r2SCAN+D4 calculations in the unnamed code supply the ionisation energy, minimum direct gap and electron affinity for the 9 films that contain zinc of this table. Structural relaxation preceded these calculations and used r2SCAN.

```
crystal            crystal structure    film  ionisation energy (eV)  minimum direct gap (eV)  electron affinity (eV)
MgZn3Cd2O6(10-10)               P31m  10.2 Å                     5.9                      1.5                    4.35
MgZn4S5(100)                    Imm2   5.7 Å                     6.3                      3.1                    3.19
MgZn2Cd3O6(10-10)               P31m   5.1 Å                     6.0                      1.7                    4.27
ZnHgTeSe(11-20)                 P3m1   8.5 Å                     5.5                      1.5                    3.96
Zn2BeSe2S(11-20)                P3m1   7.6 Å                     6.1                      3.0                    3.11
ZnSe(11-20)                 wurtzite   6.1 Å                     6.2                      2.8                    3.37
HgZnTe2(11-20)                   R3m   6.7 Å                     5.3                      1.4                    3.90
MgZnSe2(11-20)                  P3m1   6.2 Å                     6.2                      3.1                    3.16
ZnCd2S3(100)                      C2  18.0 Å                     6.3                      2.0                    4.25
```

Of the crystals listed, MgZn3Cd2O6(10-10) has the largest electron affinity, at 4.35 eV, and Zn2BeSe2S(11-20) the smallest, at 3.11 eV. A larger minimum direct gap mostly goes with a smaller electron affinity. Compared with HgZnTe2(11-20), MgZn2Cd3O6(10-10) has the larger minimum direct gap (1.7 eV against 1.4 eV) and still the larger electron affinity (4.27 eV against 3.90 eV). The 3 crystals that contain cadmium have a mean electron affinity of 4.29 eV. The others average 3.45 eV.